Calculated minimum direct gaps of crystals of two elements

For 10 crystals of two elements, the minimum direct gaps were calculated with WC using Elk. The results are tabulated below. Structure relaxation had been done earlier with PBE. The mean atomic mass in the table was not a calculated result but followed from the formula.

| crystal | structure | mean atomic mass (u) | minimum direct gap (eV) |
|---|---|---|---|
| LaI3 | P6_3/m | 129.9 | 2.15 |
| Y2Cl3 | C2/m | 56.8 | 0.73 |
| GaP | zinc blende | 50.3 | 1.45 |
| WN2 | Fd-3m | 70.6 | 0.66 |
| AlP | zinc blende | 29.0 | 2.97 |
| BP | zinc blende | 20.9 | 3.38 |
| GaN | zinc blende | 41.9 | 1.48 |
| NbN | I4_1md | 53.5 | 0.65 |
| GaN | NiAs type | 41.9 | 1.29 |
| ZrO2 | P4_2/mnm | 41.1 | 3.52 |

In general, the minimum direct gap was smaller where the mean atomic mass was higher. LaI3 and NbN went against this tendency. LaI3 had the higher mean atomic mass (129.9 u against 53.5 u), yet its minimum direct gap (2.15 eV) was larger than that of NbN (0.65 eV).